### Films with (001) faces: mean nearest-neighbour distance and surface energy

This table gives calculated mean nearest-neighbour distance and surface energy for 10 films with (001) faces. The method is PET-OMAD-S, and the calculations were done in UPET 0.3.1.

```
crystal        crystal structure    film  mean nearest-neighbour distance (Å)  surface energy (J/m²)
Sc2InN3(001)                Immm  19.2 Å                               2.1825                    2.7
Na(001)                    Pm-3n   7.5 Å                               3.3832                    0.2
PtPb4(001)                  Ccce   6.7 Å                               2.7135                    0.6
Al2Ga(001)                  Immm   8.7 Å                               2.7773                    1.0
YSb(001)               rock salt  18.6 Å                               3.0256                    0.6
CaTe(001)              rock salt  18.9 Å                               3.1181                    0.3
ScGaN2(001)                Fd-3m  10.9 Å                               2.1350                    1.0
Ta2NbGe6(001)               C222  20.4 Å                               2.6395                    1.8
PtSi(001)                   Pnma  11.9 Å                               2.4136                    1.7
NbPS(001)                   Immm  12.0 Å                               2.4382                    1.4
```

The mean nearest-neighbour distance mostly runs against the surface energy. A higher surface energy usually comes with a smaller mean nearest-neighbour distance. Compare Ta2NbGe6(001) with ScGaN2(001). With 1.8 J/m² against 1.0 J/m², Ta2NbGe6(001) has the higher surface energy. Its mean nearest-neighbour distance, however, is larger, at 2.6395 Å against 2.1350 Å. Among these crystals, Na(001) has the largest mean nearest-neighbour distance (3.3832 Å) and ScGaN2(001) the smallest mean nearest-neighbour distance (2.1350 Å).